The table lists volume per atom and density for 10 crystals that contain tin, calculated with PBE in VASP 6.6.1. The mean atomic mass is not a calculated result but follows from the formula.

```
crystal	structure	volume per atom (Å³)	density (g/cm³)	mean atomic mass (u)
SnBi3O	P6/mmm	30.70	8.2	152.33
Sn4As	Im-3m	30.95	5.9	109.95
GeSn3O	R3	23.70	6.2	88.95
SiSn2	P-3m1	30.74	4.8	88.50
GeSn2P2	I-4m2	23.21	5.3	74.40
ZnSn2N2	Cmmm	24.69	4.5	66.16
MgSn2O3	R-3m	15.11	5.7	51.62
TiSnS4	P4/mmm	17.73	4.6	49.14
SnF3	P4/mmm	14.41	5.1	43.93
Li6Sn	Im-3m	22.18	1.7	22.91
```

Crystals whose volume per atom is larger tend to have a higher mean atomic mass as well. This does not hold for Li6Sn and MgSn2O3. Although Li6Sn has the larger volume per atom (22.18 Å³ against 15.11 Å³), its mean atomic mass of 22.91 u is lower than the 51.62 u of MgSn2O3. With 30.95 Å³, Sn4As tops the table in volume per atom. At the bottom is SnF3, with 14.41 Å³.